Calculated elastic constant C13, lattice parameter a and bulk modulus for crystals of space group I4/mmm that contain nitrogen

For 12 crystals of space group I4/mmm that contain nitrogen, I calculated the elastic constant C13, lattice parameter a and bulk modulus with PET-OMat-S in UPET, and the results are in the table below.

```
crystal,C13 (GPa),a (Å),bulk modulus (GPa)
Ti2VCN2,130.83,2.972,268
Cr4N3,33.14,4.019,158
Y2Sc3N5,85.68,3.327,170
Hf5C2N3,108.34,3.237,242
ZrTi2N3,131.18,3.107,252
Li2GeN2,33.44,3.780,44
Y2InN3,96.23,3.447,147
Hf3C2N,106.53,3.259,245
Sc2GaN3,131.37,3.166,189
Y2AlN3,83.57,3.385,142
Ti2CrN3,125.15,2.976,244
Hf4CN3,115.07,4.561,250
```

Crystals with a higher elastic constant C13 mostly have a higher bulk modulus as well, though not in every case. Sc2GaN3 doesn't follow this. Its elastic constant C13 is higher than that of Hf4CN3 (131.37 GPa against 115.07 GPa), yet its bulk modulus, 189 GPa, is lower than the 250 GPa of Hf4CN3.